## Films with (001) faces: work function and density of states near the Fermi level

This table covers 8 films with (001) faces. The columns give work function and density of states near the Fermi level, calculated with PW91 in VASP 6.6.1. The crystal structures were relaxed beforehand with PBE, a different method.

| crystal | crystal structure | film | work function (eV) | DOS within 0.2 eV of the Fermi level (states/eV per atom) |
|---|---|---|---|---|
| GaW4S8(001) | F-43m | 14.7 Å | 4.7 | 0.5 |
| Co(001) | – | 12 Å, Co at the surface | 4.7 | 1.2 |
| Fe2Ni(001) | I4/mmm | 11.1 Å | 4.7 | 1.0 |
| Co5Cu2(001) | – | 12 Å, Cu at the surface | 4.6 | 1.1 |
| Ta3Si4Ge2(001) | C2 | 20.0 Å | 4.4 | 0.6 |
| MoSiGe(001) | Cmcm | 11.6 Å | 4.3 | 0.6 |
| TiSe(001) | Pnma | 6.3 Å | 4.1 | 1.0 |
| AlNi(001) | Pmmn | 20.4 Å | 3.9 | 0.6 |

Co(001) has the highest density of states near the Fermi level in the table, 1.2 states/eV per atom. The lowest density of states near the Fermi level belongs to GaW4S8(001), with 0.5 states/eV per atom. Sorting by work function gives no clear order in the density of states near the Fermi level.